This table lists defect formation energy and gap between filled and empty levels for 8 tellurium vacancies, all calculated with PBE+D3(BJ) in CP2K 2026.2.

```
crystal     crystal structure                                                defect  defect formation energy (eV)  gap between filled and empty levels (eV)
BiSbTe2Se                  Pm  Te vacancy (next to 3 Bi and 3 Sb), cell of 29 atoms                         1.553                                      0.22
Sb4Te3Se3                C2/m            Te vacancy (6-fold site), cell of 29 atoms                         1.565                                      0.00
Sb2Te2Se                  R3m            Te vacancy (3-fold site), cell of 34 atoms                         1.630                                      0.14
BiSb3Te4S2                R3m            Te vacancy (site 4 of 4), cell of 29 atoms                         1.796                                      0.14
Ga4TeSe3                 P3m1                          Te vacancy, cell of 31 atoms                         1.958                                      0.16
Bi3SbTe6                  R3m            Te vacancy (site 2 of 6), cell of 29 atoms                         1.994                                      0.34
Na2Li2TeSe                R3m                          Te vacancy, cell of 23 atoms                         3.018                                      0.73
Cs3TeF                  Pm-3m                          Te vacancy, cell of 34 atoms                         4.020                                      0.36
```

Roughly speaking, crystals with a larger gap between filled and empty levels tend to have a higher defect formation energy too. The Te vacancy in BiSbTe2Se and the Te vacancy in BiSb3Te4S2 don't follow the trend. The gap between filled and empty levels of the Te vacancy in BiSbTe2Se is 0.22 eV, that of the Te vacancy in BiSb3Te4S2 0.14 eV, yet the Te vacancy in BiSbTe2Se has the lower defect formation energy: 1.553 eV against 1.796 eV.

These are neutral defects, and any atom added or removed is exchanged with its pure element.